Density and mean nearest-neighbour distance across crystals of space group P4/mmm that contain nickel

Table of density and mean nearest-neighbour distance for 15 crystals of space group P4/mmm that contain nickel. The calculations were done in UPET 0.3.1 with PET-OMat-S.

| crystal | density (g/cm³) | mean nearest-neighbour distance (Å) |
|---|---|---|
| NiTc | 10.371 | 2.559 |
| MnNi5Pt6 | 15.856 | 2.631 |
| NiPtRu2 | 13.944 | 2.651 |
| Zn5NiCu4 | 8.322 | 2.573 |
| Ni9PdPt2 | 11.745 | 2.572 |
| Zn4Ni5Sn | 8.729 | 2.534 |
| Hf2NiRu | 12.955 | 2.774 |
| Co4NiAg2Pt | 10.939 | 2.584 |
| FeCo6Ni7 | 8.800 | 2.440 |
| Ti4NiRu5 | 8.831 | 2.625 |
| Fe13Ni3 | 8.108 | 2.462 |
| MnCoNi5Pd | 9.074 | 2.488 |
| Fe3Ni2Pt | 10.878 | 2.532 |
| AlGaNi6 | 8.228 | 2.516 |
| NiAu | 14.897 | 2.663 |

On the whole, crystals with a larger mean nearest-neighbour distance also have a higher density, though not every pair follows this. Zn5NiCu4 and MnCoNi5Pd don't fit this. The mean nearest-neighbour distance of Zn5NiCu4 is larger (2.573 Å vs. 2.488 Å), but its density of 8.322 g/cm³ is lower than the 9.074 g/cm³ of MnCoNi5Pd. The mean nearest-neighbour distance runs from 2.440 Å for FeCo6Ni7 up to 2.774 Å for Hf2NiRu. The mean nearest-neighbour distance of Zn5NiCu4 (2.573 Å) is almost that of Ni9PdPt2 (2.572 Å), while the density is 8.322 g/cm³ for Zn5NiCu4 and 11.745 g/cm³ for Ni9PdPt2.